Using MACE with MACE-MPA-0, we computed the mean nearest-neighbour distance, density, maximum zone-centre phonon frequency without LO shift and minimum optical phonon frequency of 13 crystals of space group P-4m2 that contain oxygen. The table gives the values.

| crystal | mean nearest-neighbour distance (Å) | density (g/cm³) | max. phonon at Γ, no LO shift (cm⁻¹) | min. optical phonon at Γ (cm⁻¹) |
|---|---|---|---|---|
| Zr2HfSnO8 | 2.07 | 7.216 | 640.3 | -82.11 |
| Zr2NbSiO8 | 1.98 | 5.453 | 713.0 | -178.82 |
| LuNbO4 | 2.11 | 8.139 | 628.6 | -157.70 |
| CuAgH2O2 | 1.43 | 5.421 | 3483.8 | -70.26 |
| Zr3GeO8 | 2.03 | 5.710 | 646.6 | -136.42 |
| InCuH2O2 | 1.49 | 5.106 | 3399.2 | -168.38 |
| Hf2TiTaO8 | 2.01 | 9.085 | 689.6 | -130.02 |
| ZrTa2SiO8 | 1.98 | 7.871 | 656.0 | -183.35 |
| ZrNbSi2O8 | 1.88 | 5.026 | 767.2 | -180.09 |
| Zr2NbGeO8 | 2.01 | 5.849 | 657.6 | -66.41 |
| YTaO4 | 2.14 | 7.913 | 655.2 | -146.60 |
| Zr2NbSnO8 | 2.06 | 6.171 | 625.4 | -65.59 |
| ZrTa2NbO8 | 2.06 | 8.478 | 578.4 | -129.43 |

The mean nearest-neighbour distance ranged from 1.43 Å for CuAgH2O2 to 2.14 Å for YTaO4. In most cases, the crystals with the higher maximum zone-centre phonon frequency without LO shift showed the smaller mean nearest-neighbour distance. The trend did not hold for YTaO4 and Zr2NbSnO8: YTaO4 had the higher maximum zone-centre phonon frequency without LO shift (655.2 cm⁻¹, against 625.4 cm⁻¹ for Zr2NbSnO8), but its mean nearest-neighbour distance, 2.14 Å, was larger than that of Zr2NbSnO8, 2.06 Å. We saw the same kind of deviation for LuNbO4 and ZrTa2NbO8. Here LuNbO4 showed the higher maximum zone-centre phonon frequency without LO shift (628.6 cm⁻¹, compared with 578.4 cm⁻¹ for ZrTa2NbO8), but the mean nearest-neighbour distance computed for LuNbO4, 2.11 Å, was larger than the 2.06 Å computed for ZrTa2NbO8. We recorded imaginary phonon frequencies as negative numbers in the table. Any such value indicated that the structure was not stable as it stood.